The table lists the band gaps of 8 crystals of four elements, calculated with HSE06 in the unnamed code. Before these calculations, the structures were relaxed with PBEsol. Unlike the other columns, the mean atomic mass is fixed by the chemical formula.

| crystal | structure | mean atomic mass (u) | band gap (eV) |
|---|---|---|---|
| La3ScTi2O9 | P4/mmm | 47 | 0.00 |
| Ba2NbAlO6 | P4/mmm | 49 | 1.63 |
| Rb4MoPbCl12 | R-3m | 59 | 0.00 |
| Ba2TiPbO6 | Amm2 | 63 | 1.65 |
| KNaAl2Te4 | I422 | 78 | 2.19 |
| Y4BiSbS4 | P4/mmm | 81 | 0.00 |
| AlGaHgSe2 | C2/m | 91 | 1.84 |
| BaLuIO2 | Cmcm | 94 | 4.15 |

For the 3 crystals that contain barium, the band gap averages 2.48 eV, compared with 0.81 eV for all others. A higher mean atomic mass generally goes with a larger band gap. Compare Y4BiSbS4 with Ba2NbAlO6: the mean atomic mass is 81 u and 49 u, so Y4BiSbS4 has the higher mean atomic mass. The band gap of Y4BiSbS4 (0.00 eV) is nevertheless smaller than that of Ba2NbAlO6 (1.63 eV).